# Electron affinity, surface energy, mean nearest-neighbour distance and minimum direct gap of films with (11-20) faces from calculation

Calculations with r2SCAN+D3(BJ)-ATM in the unnamed plane-wave code supply the electron affinity, surface energy, mean nearest-neighbour distance and minimum direct gap of the 12 films with (11-20) faces gathered in the following table.

```json
[
  {"crystal": "LaAlO3(11-20)", "crystal structure": "R-3c", "film": "10.7 Å", "electron affinity (eV)": 2.198, "surface energy (J/m²)": 1.706, "mean nearest-neighbour distance (Å)": 1.9680, "minimum direct gap (eV)": 4.27},
  {"crystal": "ScInN2(11-20)", "crystal structure": "P3m1", "film": "5.3 Å", "electron affinity (eV)": 3.351, "surface energy (J/m²)": 1.803, "mean nearest-neighbour distance (Å)": 2.0524, "minimum direct gap (eV)": 1.43},
  {"crystal": "KBrO3(11-20)", "crystal structure": "R3m", "film": "8.9 Å", "electron affinity (eV)": 2.179, "surface energy (J/m²)": 0.272, "mean nearest-neighbour distance (Å)": 1.8867, "minimum direct gap (eV)": 4.73},
  {"crystal": "GaInF6(11-20)", "crystal structure": "R-3", "film": "12.9 Å", "electron affinity (eV)": 5.971, "surface energy (J/m²)": 0.928, "mean nearest-neighbour distance (Å)": 1.8880, "minimum direct gap (eV)": 4.13},
  {"crystal": "In4CdSb4S(11-20)", "crystal structure": "R3m", "film": "6.8 Å", "electron affinity (eV)": 4.274, "surface energy (J/m²)": 0.508, "mean nearest-neighbour distance (Å)": 2.7183, "minimum direct gap (eV)": 0.85},
  {"crystal": "MgZnO2(11-20)", "crystal structure": "R-3m", "film": "6.0 Å", "electron affinity (eV)": 3.647, "surface energy (J/m²)": 2.204, "mean nearest-neighbour distance (Å)": 1.9902, "minimum direct gap (eV)": 1.39},
  {"crystal": "Sc3AlN4(11-20)", "crystal structure": "R-3m", "film": "4.6 Å", "electron affinity (eV)": 3.192, "surface energy (J/m²)": 3.411, "mean nearest-neighbour distance (Å)": 2.0559, "minimum direct gap (eV)": 0.29},
  {"crystal": "RbBrO3(11-20)", "crystal structure": "R3m", "film": "12.3 Å", "electron affinity (eV)": 2.341, "surface energy (J/m²)": 0.291, "mean nearest-neighbour distance (Å)": 1.9170, "minimum direct gap (eV)": 4.55},
  {"crystal": "KCaCO3F(11-20)", "crystal structure": "P-6m2", "film": "10.3 Å", "electron affinity (eV)": 1.293, "surface energy (J/m²)": 0.613, "mean nearest-neighbour distance (Å)": 1.7619, "minimum direct gap (eV)": 4.73},
  {"crystal": "CsCd4P3(11-20)", "crystal structure": "R-3m", "film": "10.9 Å", "electron affinity (eV)": 3.651, "surface energy (J/m²)": 0.564, "mean nearest-neighbour distance (Å)": 2.6992, "minimum direct gap (eV)": 0.44},
  {"crystal": "Si2GeSnC2(11-20)", "crystal structure": "P3m1", "film": "3.5 Å", "electron affinity (eV)": 4.066, "surface energy (J/m²)": 0.904, "mean nearest-neighbour distance (Å)": 1.9157, "minimum direct gap (eV)": 1.15},
  {"crystal": "AlGaInP3(11-20)", "crystal structure": "P3m1", "film": "9.9 Å", "electron affinity (eV)": 4.245, "surface energy (J/m²)": 0.936, "mean nearest-neighbour distance (Å)": 2.3670, "minimum direct gap (eV)": 1.62}
]
```

Averaged over the 5 crystals that contain oxygen, the minimum direct gap comes to 3.93 eV, while the others average 1.42 eV. Crystals with a larger minimum direct gap mostly have a smaller mean nearest-neighbour distance. One exception is AlGaInP3(11-20): its minimum direct gap is larger than that of Si2GeSnC2(11-20) (1.62 eV against 1.15 eV), yet its mean nearest-neighbour distance, 2.3670 Å, is larger than that of Si2GeSnC2(11-20), 1.9157 Å.